Silicon vacancies: maximum atomic spin moment and maximum gap near the Fermi level

This covers 6 silicon vacancies. The maximum atomic spin moment and maximum gap near the Fermi level in the table were all obtained from mBJ calculations in VASP. For the geometries, I used structures that had already been relaxed with r2SCAN, a different method.

```
crystal    crystal structure                                      defect  max. spin moment of an atom (μB)  max. gap near the Fermi level (eV)
SiO2                  rutile                Si vacancy, cell of 23 atoms                              0.55                                5.05
Si3GeO8                 Cmmm  Si vacancy (site 1 of 2), cell of 23 atoms                              0.69                                3.47
Si3SnO8                 Cmmm  Si vacancy (site 2 of 2), cell of 23 atoms                              0.74                                2.60
Si2N2O                Cmc2_1                Si vacancy, cell of 29 atoms                              0.75                                3.20
Si2GeSnO8               Cmm2  Si vacancy (site 2 of 2), cell of 23 atoms                              0.78                                1.45
SiGeO4                C222_1                Si vacancy, cell of 23 atoms                              0.95                                1.58
```

Of all the crystals listed, the Si vacancy in SiO2 has the largest maximum gap near the Fermi level and the Si vacancy in Si2GeSnO8 the smallest maximum gap near the Fermi level: 5.05 eV and 1.45 eV, respectively. Broadly, the crystals with a larger maximum atomic spin moment are the ones with a smaller maximum gap near the Fermi level, though there are exceptions.

The Si vacancy in Si2N2O doesn't fit that tendency. Its maximum atomic spin moment is larger than that of the Si vacancy in Si3SnO8 (0.75 μB against 0.74 μB), yet its maximum gap near the Fermi level is larger (3.20 eV against 2.60 eV). The mean maximum gap near the Fermi level is 2.17 eV among the 3 crystals that contain germanium and 3.62 eV among the remaining ones.